**Films that contain titanium and their calculated surface energy and mean nearest-neighbour distance**

The table gives the surface energy and mean nearest-neighbour distance calculated for 14 films that contain titanium. The calculations were performed with UPET at the PET-OMAD-S level.

| crystal | crystal structure | film | surface energy (J/m²) | mean nearest-neighbour distance (Å) |
|---|---|---|---|---|
| TiSiC2(11-20) | P3m1 | 4.9 Å | 2.076 | 1.870 |
| ZrTi7N4(010) | Amm2 | 3.5 Å | 2.242 | 2.021 |
| TiMoN2(10-10) | P-3m1 | 5.0 Å | 1.778 | 2.034 |
| HfTi3N2(010) | Amm2 | 3.5 Å | 2.146 | 2.049 |
| TiTaC2(110) | P4/mmm | 8.8 Å | 1.817 | 2.125 |
| ZrTiC2(110) | P4/mmm | 15.9 Å | 1.678 | 2.199 |
| TiPtSiGe(100) | Pmn2_1 | 3.6 Å | 1.403 | 2.391 |
| YTi2S4I(101) | P4/mmm | 12.4 Å | 0.293 | 2.402 |
| TiPdSi2(010) | Pmc2_1 | 9.5 Å | 1.461 | 2.419 |
| TiPtSi2(010) | P2_1/m | 5.6 Å | 1.861 | 2.425 |
| Ti2AlPt2As(100) | Pmn2_1 | 7.7 Å | 1.791 | 2.485 |
| TiPtGe(110) | half-Heusler | 10.4 Å | 2.010 | 2.514 |
| Ti2AlMo(110) | Heusler | 8.9 Å | 2.101 | 2.649 |
| Ti2Nb5(110) | C2/m | 13.5 Å | 2.119 | 2.687 |

No clear relation between the mean nearest-neighbour distance and the surface energy is apparent in this table. For YTi2S4I(101) and TiPdSi2(010), the mean nearest-neighbour distance is practically identical, at 2.402 Å and 2.419 Å, whereas the surface energy differs markedly, at 0.293 J/m² and 1.461 J/m². The largest mean nearest-neighbour distance in the table is found for Ti2Nb5(110) (2.687 Å), and the smallest for TiSiC2(11-20) (1.870 Å).